# Summary of transverse speed of sound and bulk modulus in crystals of space group P-4m2

For 7 crystals of space group P-4m2, transverse speed of sound and bulk modulus were calculated with LDA in SIESTA 5.4.2 and are tabulated below.

```
crystal   transverse speed of sound (km/s)  bulk modulus (GPa)
ZnSnAs2                                2.4                64.7
AlInAs2                                2.7                67.5
LiAgGeN2                               3.0               120.2
In2BiAs                                1.7                47.5
Ga2SbAs                                2.6                61.4
In2BiP                                 1.8                50.8
ZnCuS2                                 2.3                91.6
```

Crystals whose transverse speed of sound is higher tend to have a higher bulk modulus as well. One case against the tendency is Ga2SbAs versus ZnCuS2: transverse speed of sound 2.6 km/s against 2.3 km/s, but bulk modulus 61.4 GPa against 91.6 GPa, so the bulk modulus of Ga2SbAs is lower. Values of bulk modulus run from 47.5 GPa (In2BiAs) up to 120.2 GPa (LiAgGeN2). Mean bulk modulus: 55.3 GPa for the 3 crystals that contain indium, 84.5 GPa for the others.